### Crystals of space group I4/mmm, calculated maximum zone-centre phonon frequency without LO shift, density and volume per atom

The table lists maximum zone-centre phonon frequency without LO shift, density and volume per atom for 18 crystals of space group I4/mmm, calculated with PBEsol in VASP 6.6.1. Mean atomic masses follow from the formulas, not from the calculations.

| crystal | max. phonon at Γ, no LO shift (cm⁻¹) | density (g/cm³) | volume per atom (Å³) | mean atomic mass (u) |
|---|---|---|---|---|
| Mg2CdO3 | 556.0 | 5.32 | 10.9 | 35 |
| Al2Ni | 453.7 | 4.75 | 13.1 | 38 |
| Cu2PdH2 | 1328.8 | 9.08 | 8.6 | 47 |
| SrLi2Ga2 | 352.6 | 3.75 | 21.4 | 48 |
| ZrV2Si2 | 510.5 | 5.54 | 14.9 | 50 |
| V3Ni2 | 315.8 | 7.64 | 11.7 | 54 |
| CsO2 | 1189.3 | 4.10 | 22.3 | 55 |
| Sr4P2O | 380.3 | 3.95 | 25.8 | 61 |
| ZrRu2Si2 | 493.9 | 7.58 | 15.3 | 70 |
| V2TlS2 | 434.2 | 6.74 | 18.3 | 74 |
| Gd2SO2 | 540.2 | 7.45 | 16.9 | 76 |
| CeRu2Si2 | 395.8 | 7.99 | 16.6 | 80 |
| Sn3SeS2 | 170.2 | 5.64 | 24.5 | 83 |
| Cs2SnBr4Cl2 | 279.1 | 4.23 | 33.8 | 86 |
| CdAg2 | 137.8 | 10.29 | 17.7 | 109 |
| Sn3Te2Se | 105.1 | 6.47 | 29.5 | 115 |
| RbI3 | 130.6 | 4.74 | 40.8 | 117 |
| Hf2Au | 168.2 | 15.54 | 19.7 | 185 |

Of all entries, Cu2PdH2 has the highest maximum zone-centre phonon frequency without LO shift and Sn3Te2Se the lowest maximum zone-centre phonon frequency without LO shift, at 1328.8 cm⁻¹ and 105.1 cm⁻¹. A higher maximum zone-centre phonon frequency without LO shift tends to go with a lower mean atomic mass, with some exceptions. Compared with SrLi2Ga2, Gd2SO2 has the higher maximum zone-centre phonon frequency without LO shift (540.2 cm⁻¹ against 352.6 cm⁻¹), yet its mean atomic mass of 76 u is higher than the 48 u of SrLi2Ga2.